Overview of density of states near the Fermi level, change in volume per atom and distance to the site's neighbours in bromine-doped crystals that contain tellurium

For 9 bromine-doped crystals that contain tellurium, the table gives the density of states near the Fermi level, change in volume per atom and distance to the site's neighbours calculated with r2SCAN in VASP 6.6.1.

| crystal | crystal structure | defect | DOS within 0.4 eV of the Fermi level (states/eV per atom) | change in volume (%) | mean distance to neighbours (Å) |
|---|---|---|---|---|---|
| Cd3TeSe2 | P-3m1 | Br-doped, cell of 24 atoms | 0.10 | −0.407 | 3.05 |
| Re3MoTe4S4 | R3m | Br-doped, cell of 24 atoms | 0.19 | 0.589 | 2.52 |
| ReMoTe2S2 | Imm2 | Br-doped, cell of 24 atoms | 0.31 | −0.646 | 2.80 |
| PtTe2 | CdI2 type | Br-doped, cell of 27 atoms | 0.39 | 0.306 | 2.86 |
| PtBiTe | P2_13 | Br-doped, cell of 24 atoms | 0.41 | 0.306 | 2.89 |
| PdTeSe | P3m1 | Br-doped, cell of 27 atoms | 0.41 | 0.151 | 2.67 |
| PdTe2 | CdI2 type | Br-doped, cell of 27 atoms | 0.45 | 0.602 | 2.78 |
| PdTe | NiAs type | Br-doped, cell of 32 atoms | 0.52 | −0.037 | 2.92 |
| LaTe | rock salt | Br-doped, cell of 32 atoms | 0.69 | −0.807 | 3.25 |

Where the distance to the site's neighbours is larger, the change in volume per atom tends to be smaller. Compared with Br-doped ReMoTe2S2, Br-doped PtBiTe has the larger distance to the site's neighbours (2.89 Å against 2.80 Å), yet its change in volume per atom, at 0.306 % against −0.646 %, is larger. A similar distance to the site's neighbours does not imply a similar change in volume per atom: Br-doped ReMoTe2S2 and Br-doped PdTe2 have 2.80 Å and 2.78 Å, but −0.646 % and 0.602 %.